I calculated the electronic permittivity and lattice parameter b for 8 crystals of space group P2/m that contain oxygen with PBEsol, using VASP 6.6.1, and list the results below.

| crystal | electronic relative permittivity | b (Å) |
|---|---|---|
| Si3GeO8 | 3.7 | 2.734 |
| Nb2O5 | 6.4 | 3.847 |
| Mg4ZrSnO8 | 3.7 | 3.092 |
| Mg4TiSnO8 | 4.0 | 3.005 |
| Hf2GeSnO8 | 4.6 | 3.129 |
| SiGe2SnO8 | 4.3 | 2.924 |
| Mg4HfSnO8 | 3.6 | 3.079 |
| ZrHf2GeO8 | 4.8 | 3.152 |

Of all entries, Nb2O5 shows the highest electronic permittivity (6.4) and Mg4HfSnO8 the lowest (3.6). As a rule, a larger lattice parameter b goes with a higher electronic permittivity in this table, with some exceptions. The tendency does not hold for Mg4ZrSnO8 and SiGe2SnO8. Although Mg4ZrSnO8 has the larger lattice parameter b, 3.092 Å compared with 2.924 Å, its electronic permittivity of 3.7 is lower than the 4.3 of SiGe2SnO8. Taking only the 3 crystals that contain magnesium, the mean electronic permittivity is 3.8, compared with 4.8 for all other entries. Replacing one element by the next in its group lowers the electronic permittivity at every step (Mg4TiSnO8 4.0, Mg4ZrSnO8 3.7, Mg4HfSnO8 3.6).